## Films with (010) faces that contain germanium: mean nearest-neighbour distance and surface energy

The table lists the mean nearest-neighbour distance and surface energy of 14 films with (010) faces that contain germanium, as calculated with PET-MAD-S 1.6 in UPET 0.3.1.

| crystal | crystal structure | film | mean nearest-neighbour distance (Å) | surface energy (J/m²) |
|---|---|---|---|---|
| YGe(010) | Cmcm | 10.8 Å | 2.837 | 1.04 |
| Ge5Te4S(010) | Cm | 8.3 Å | 2.646 | 0.26 |
| Ge2SnTe2S(010) | Cm | 4.2 Å | 2.589 | 0.22 |
| WMoSi2Ge2(010) | Cmmm | 16.2 Å | 2.584 | 1.58 |
| TaWSi2Ge2(010) | Amm2 | 9.3 Å | 2.581 | 1.85 |
| W3Si5Ge(010) | Imm2 | 19.5 Å | 2.569 | 2.92 |
| WSiGe(010) | Cmmm | 8.1 Å | 2.553 | 1.61 |
| MoGe2(010) | Pnma | 5.2 Å | 2.528 | 1.83 |
| PdPtGe2(010) | Pmn2_1 | 11.4 Å | 2.484 | 1.38 |
| Pt2SiGe(010) | Pmc2_1 | 18.1 Å | 2.420 | 1.78 |
| NiPtGe(010) | Pmmn | 11.0 Å | 2.363 | 1.71 |
| Cu2GeS3(010) | Cc | 16.7 Å | 2.235 | 0.48 |
| Si4Ge3C(010) | Cm | 7.3 Å | 2.124 | 1.08 |
| Si2GeC(010) | Cm | 8.5 Å | 1.986 | 1.14 |

No systematic connection is found between the mean nearest-neighbour distance and the surface energy of the crystals listed. The surface energy is 1.58 J/m² for WMoSi2Ge2(010) and 2.92 J/m² for W3Si5Ge(010), a clear difference, even though the mean nearest-neighbour distance is almost the same (2.584 Å and 2.569 Å).